# A computational survey of effective electron mass and effective hole mass in crystals that contain sulfur

Using FLEUR at the LDA (VWN) level, we have calculated the effective electron mass and effective hole mass of 6 crystals that contain sulfur. The results are collected in the table below. The crystal structures had previously been relaxed with PBEsol. The mean atomic mass is not a calculated quantity but follows directly from the chemical formula.

| crystal | structure | mean atomic mass (u) | electron mass (mₑ) | hole mass (mₑ) |
|---|---|---|---|---|
| Sr3PbS4 | Pm-3m | 74.79 | 0.18 | 0.1 |
| Zn2CdHgS4 | P3m1 | 71.50 | 0.09 | 0.3 |
| Zn5HgS6 | P3m1 | 59.99 | 0.14 | 0.5 |
| MgZnSeS | P3m1 | 50.18 | 0.16 | 0.5 |
| NbCu3S4 | P-43m | 51.47 | 1.18 | 0.7 |
| Mg3ZnS2O2 | Cmmm | 29.30 | 0.36 | 1.2 |

The mean atomic mass and the effective hole mass broadly move in opposite directions: where the former is higher, the latter is usually smaller. NbCu3S4 and MgZnSeS run counter to this tendency. The mean atomic mass of NbCu3S4 (51.47 u) exceeds that of MgZnSeS (50.18 u), whereas the effective hole mass of NbCu3S4 (0.7 mₑ) is larger than that of MgZnSeS (0.5 mₑ). Of the crystals considered, Mg3ZnS2O2 has the largest effective hole mass, at 1.2 mₑ, whereas Sr3PbS4 has the smallest, at 0.1 mₑ.